**Table of distance to the site's neighbours and change in volume per atom for point defects in crystals that contain antimony**

Below are the distance to the site's neighbours and change in volume per atom of 10 point defects in crystals that contain antimony, all computed with rev-vdW-DF2 using VASP 6.6.1.

| crystal | crystal structure | defect | mean distance to neighbours (Å) | change in volume (%) |
|---|---|---|---|---|
| InSbTe2Se | R3m | 25% Mg | 2.895 | −1.706 |
| GeSb2S4 | R3m | 25% Cl | 2.847 | 2.372 |
| Ge2SbAsTe5 | P3m1 | 5% I | 3.209 | 0.511 |
| Ge2Sb2Te5 | P-3m1 | 12.5% Sn | 3.129 | −0.885 |
| SnSb2Te4 | R-3m | Bi-doped, cell of 28 atoms | 3.148 | −0.855 |
| BSbN2 | P-3m1 | S-doped, cell of 32 atoms | 1.973 | 0.643 |
| ScGeSbTe4 | R3m | Bi-doped, cell of 28 atoms | 2.973 | −0.853 |
| Sb4Te3Se3 | C2/m | 25% Ge | 2.908 | −4.747 |
| Sb2S3 | C2/m | Ge-doped, cell of 30 atoms | 2.418 | −2.135 |
| GeBi2Sb2Te7 | P-3m1 | Br-doped, cell of 36 atoms | 3.115 | 0.396 |

Of all entries, GeSb2S4 with 25% Cl has the largest change in volume per atom (2.372 %) and Sb4Te3Se3 with 25% Ge the smallest change in volume per atom (−4.747 %). No clear trend connects change in volume per atom with distance to the site's neighbours in this table. The 5 crystals that contain germanium have a mean change in volume per atom of 0.308 %, the others one of −1.760 %.